Volume per atom and minimum direct gap in a set of crystals that contain antimony

The table below gives the volume per atom and minimum direct gap of 11 crystals that contain antimony, calculated with LDA in CP2K 2026.2. The mean atomic mass is not a calculated result but follows directly from the chemical formula.

| crystal | structure | volume per atom (Å³) | minimum direct gap (eV) | mean atomic mass (u) |
|---|---|---|---|---|
| AlBSbP | P3m1 | 18.9 | 1.33 | 47.63 |
| Al3SbP2 | I-4m2 | 22.5 | 1.17 | 44.11 |
| Al3GaSb4 | I-42m | 28.2 | 1.04 | 79.71 |
| Al4SbAs3 | R3m | 23.8 | 0.86 | 56.81 |
| InAlSb2 | I-42d | 30.9 | 0.69 | 96.33 |
| Al2SbP | P-4m2 | 23.9 | 0.59 | 51.67 |
| AlIn2SbP2 | I-4m2 | 25.7 | 0.41 | 73.39 |
| Ga4Sb2PN | I-4 | 20.4 | 0.34 | 70.92 |
| AlGa3Sb4 | R3m | 27.9 | 0.28 | 90.40 |
| AlGa4Sb5 | R3m | 27.9 | 0.25 | 91.47 |
| AlGa3Sb4 | Cm | 27.9 | 0.18 | 90.40 |

At 30.9 Å³, the volume per atom of InAlSb2 exceeds that of every other entry, and at 18.9 Å³, the volume per atom of AlBSbP is below all the rest. As a rule, though not without exceptions, the crystals with a higher mean atomic mass are also those with a larger volume per atom.

One departure from the trend involves Ga4Sb2PN and Al2SbP. The mean atomic mass is 70.92 u for Ga4Sb2PN and 51.67 u for Al2SbP, whereas the volume per atom is 20.4 Å³ and 23.9 Å³ respectively, so the volume per atom of Ga4Sb2PN is smaller despite its higher mean atomic mass. Likewise, AlGa4Sb5 has a higher mean atomic mass than Al3GaSb4 (91.47 u and 79.71 u respectively), whereas its volume per atom, at 27.9 Å³, is smaller than that of Al3GaSb4, at 28.2 Å³. Splitting the table, the 5 entries that contain phosphorus average 22.3 Å³ in volume per atom, compared with 27.8 Å³ for the others.